## Crystals that contain cadmium: bulk modulus and transverse speed of sound

This report covers 11 crystals that contain cadmium. Their bulk modulus and transverse speed of sound were obtained from PBEsol calculations carried out with GPAW 26.7.0.

<table>
<tr><th>crystal</th><th>structure</th><th>bulk modulus (GPa)</th><th>transverse speed of sound (km/s)</th></tr>
<tr><td>CdHg3Te4</td><td>P-43m</td><td>42.1</td><td>1.4</td></tr>
<tr><td>Cd2HgSe3</td><td>P3m1</td><td>51.2</td><td>1.5</td></tr>
<tr><td>Cd3HgS4</td><td>P-43m</td><td>61.8</td><td>1.8</td></tr>
<tr><td>CdPbSe2</td><td>R-3m</td><td>63.1</td><td>1.8</td></tr>
<tr><td>Cs2CdPbF6</td><td>Fm-3m</td><td>52.3</td><td>1.8</td></tr>
<tr><td>Cd6SeS5</td><td>P31m</td><td>59.5</td><td>1.9</td></tr>
<tr><td>CdPbS2</td><td>P4/mmm</td><td>67.8</td><td>2.1</td></tr>
<tr><td>BaCdC2O6</td><td>R-3m</td><td>73.9</td><td>2.3</td></tr>
<tr><td>Zn3CdO4</td><td>P3m1</td><td>130.6</td><td>2.3</td></tr>
<tr><td>Zn3CdSe2S2</td><td>Cmm2</td><td>66.7</td><td>2.3</td></tr>
<tr><td>CdSnO3</td><td>R32</td><td>155.0</td><td>2.6</td></tr>
</table>

A higher bulk modulus is usually found in the crystals with a higher transverse speed of sound, although not in every case. Compare Cd6SeS5 with CdPbSe2. Although Cd6SeS5 has a higher transverse speed of sound (1.9 km/s versus 1.8 km/s), its bulk modulus is lower (59.5 GPa versus 63.1 GPa). Averaged over the 3 crystals that contain oxygen, the bulk modulus is 119.8 GPa. For the remaining crystals the average is 58.1 GPa.